**Point defects in crystals that contain lithium: outward shift of the neighbours, maximum shift of a host atom and defect formation energy**

With UPET, the outward shift of the neighbours, maximum shift of a host atom and defect formation energy were computed at the PET-OMAD-S level for 7 point defects in crystals that contain lithium, which are collected in the following table.

```
crystal     crystal structure                                                                         defect  mean outward shift of neighbours (Å)  max. shift of a host atom (Å)  defect formation energy (eV)
Li2InIr                 F-43m                                                   In vacancy, cell of 31 atoms                                  -0.4                          0.848                           2.5
LiHg                CsCl type                                                   Li vacancy, cell of 31 atoms                                  -0.1                          0.076                           1.1
LiAg2                    P2/m                          Ag vacancy (next to 10 Ag and 2 Li), cell of 23 atoms                                   0.0                          0.062                           0.9
RbCaLi2Se4               I4mm                                                   Rb vacancy, cell of 31 atoms                                   0.0                          0.042                           3.0
LiAl                 I4_1/amd  Al-on-Li antisite, −0.75% biaxial strain in the (001) plane, cell of 32 atoms                                   0.0                          0.030                           0.8
LiPd2Ge               Heusler                                            Ge-on-Pd antisite, cell of 32 atoms                                   0.0                          0.076                           1.5
LiAuAsCl                 Pmmn                                                   As vacancy, cell of 31 atoms                                   0.2                          0.905                           0.9
```

When the crystals are ordered by defect formation energy, the values of the maximum shift of a host atom show no clear trend. At the upper end of the range of maximum shift of a host atom lies the As vacancy in LiAuAsCl with 0.905 Å. At the lower end lies the Al-on-Li antisite in LiAl with 0.030 Å.